Crystals of space group R-3: calculated formation energy, refractive index at 589 nm and extinction coefficient at 193 nm

Using r2SCAN+rVV10 in VASP, we computed the formation energy, refractive index at 589 nm and extinction coefficient at 193 nm of 6 crystals of space group R-3. The table summarizes what came out.

\begin{tabular}{lrrr}
\hline
crystal & formation energy (eV/atom) & refractive index at 589 nm & extinction coefficient at 193 nm \\
\hline
Mn3MoO6 & -2.1071 & 1.7 & 1.153 \\
Mn3WO6 & -2.1667 & 2.1 & 0.947 \\
Mn3TeO6 & -1.7927 & 2.1 & 0.733 \\
Ge2O3 & -1.6513 & 2.1 & 0.913 \\
GeSnO3 & -1.5832 & 2.2 & 0.646 \\
Sn2O3 & -1.7000 & 2.3 & 0.735 \\
\hline
\end{tabular}

- The table shows an inverse tendency between formation energy and extinction coefficient at 193 nm. A higher formation energy mostly comes with a lower extinction coefficient at 193 nm.
- Ge2O3 and Mn3TeO6 go against this tendency. The formation energy of Ge2O3 (-1.6513 eV/atom) is higher than that of Mn3TeO6 (-1.7927 eV/atom), yet its extinction coefficient at 193 nm (0.913) is higher than the extinction coefficient at 193 nm of Mn3TeO6 (0.733).
- Of the crystals listed, GeSnO3 has the highest formation energy (-1.5832 eV/atom) and Mn3WO6 has the lowest formation energy (-2.1667 eV/atom).
- Group the rows into the 3 crystals that contain manganese and the rest. The first group has a mean formation energy of -2.0222 eV/atom, the second a mean of -1.6448 eV/atom.